Table of formation energy and maximum zone-centre phonon frequency without LO shift for crystals of space group P4/nmm

The table below lists the formation energy and maximum zone-centre phonon frequency without LO shift of 8 crystals of space group P4/nmm, calculated with MACE-MPA-0+D3(BJ) in MACE 0.3.16.

| crystal | formation energy (eV/atom) | max. phonon at Γ, no LO shift (cm⁻¹) |
|---|---|---|
| BiBrO | -1.46 | 472.5 |
| BiClO | -1.55 | 474.3 |
| LiSbSe2 | -0.66 | 247.3 |
| Na2ScH4ClO4 | -1.89 | 3514.8 |
| ScBiS2O | -1.73 | 535.3 |
| As2Se2O | -0.32 | 418.6 |
| Sb2Se2O | -0.66 | 345.3 |
| ZnSn2O3 | -1.39 | 522.0 |

The lowest formation energy is obtained for Na2ScH4ClO4 (-1.89 eV/atom) and the highest formation energy for As2Se2O (-0.32 eV/atom). A higher maximum zone-centre phonon frequency without LO shift mostly goes together with a lower formation energy in this table.

An exception is found for As2Se2O and LiSbSe2: As2Se2O has the higher maximum zone-centre phonon frequency without LO shift of the two (418.6 cm⁻¹ against 247.3 cm⁻¹), yet its formation energy is higher (-0.32 eV/atom against -0.66 eV/atom). Of the crystals listed, 3 contain selenium. Their mean formation energy is -0.55 eV/atom, against -1.60 eV/atom for the remainder.